Computed ionisation energy and band gap in films that contain tungsten

The following 11 films that contain tungsten are listed with their ionisation energy and band gap, as calculated with HSE06@PBE in the program GPAW. The crystal structures had been relaxed with PBE before these calculations.

```
crystal	crystal structure	film	ionisation energy (eV)	band gap (eV)
Li2WGeO6(11-20)	R-3	7.6 Å	8.64	3.733
CaWO4(001)	I4_1/a	11.5 Å	8.84	5.788
HgWTeO6(100)	P-42_1m	5.3 Å	8.26	4.397
WPbO4(001)	I4_1/a	12.2 Å	8.22	4.628
La2WO6(11-20)	R-3	6.4 Å	6.95	4.949
WSBr(001)	F-43m	10.1 Å	4.87	1.488
ZnWO4(001)	P2/c	10.0 Å	9.02	5.114
Hf3W2O10(001)	–	8 Å, W at the surface	4.47	1.485
Zr2WO6(010)	–	8 Å, W at the surface	6.12	2.748
MgWO4(001)	P2/c	10.0 Å	8.93	5.380
BaWO4(001)	I4_1/a	6.5 Å	8.06	6.381
```

- As a rule, the crystals with the higher ionisation energy are also those whose band gap is larger.
- The trend does not hold everywhere. Compared with La2WO6(11-20), Li2WGeO6(11-20) has a higher ionisation energy (8.64 eV against 6.95 eV), but its band gap is smaller (3.733 eV against 4.949 eV).
- ZnWO4(001) is another exception: it has the higher ionisation energy (9.02 eV against 8.06 eV for BaWO4(001)), yet its band gap is smaller, at 5.114 eV compared with 6.381 eV.
- Of the crystals in the table, BaWO4(001) has the largest band gap at 6.381 eV, and Hf3W2O10(001) has the smallest, at 1.485 eV.